Comparing maximum atomic spin moment and formation energy among crystals of space group Cm

Using VASP with PBE, the maximum atomic spin moment and formation energy were calculated for 9 crystals of space group Cm, and the results are gathered in the table.

```
crystal	max. spin moment of an atom (μB)	formation energy (eV/atom)
MnAl10Ni2Mo2	2.93	-0.220
Mg18FeCo4Ni3	2.42	0.081
LuFe5Ni4Mo3	2.24	-0.056
Fe3NiC4	1.95	0.523
TiCrCN	1.93	-0.764
Al5FeNiCu3	1.32	-0.217
Ce2TaPO8	0.91	-2.784
FeCoNi4B6	0.73	-0.293
Ti2BiSbO6	0.65	-2.011
```

Broadly, crystals with a larger maximum atomic spin moment also tend to have a higher formation energy. Not every crystal follows this pattern. Compare MnAl10Ni2Mo2 and Fe3NiC4, whose maximum atomic spin moment values are 2.93 μB and 1.95 μB, respectively. Although the maximum atomic spin moment of MnAl10Ni2Mo2 is larger, its formation energy (-0.220 eV/atom) is lower than that of Fe3NiC4 (0.523 eV/atom). Taken as a group, the 6 crystals that contain nickel show a mean formation energy of -0.030 eV/atom. For the remaining crystals the mean is -1.853 eV/atom. The formation energy spans from -2.784 eV/atom for Ce2TaPO8 up to 0.523 eV/atom for Fe3NiC4.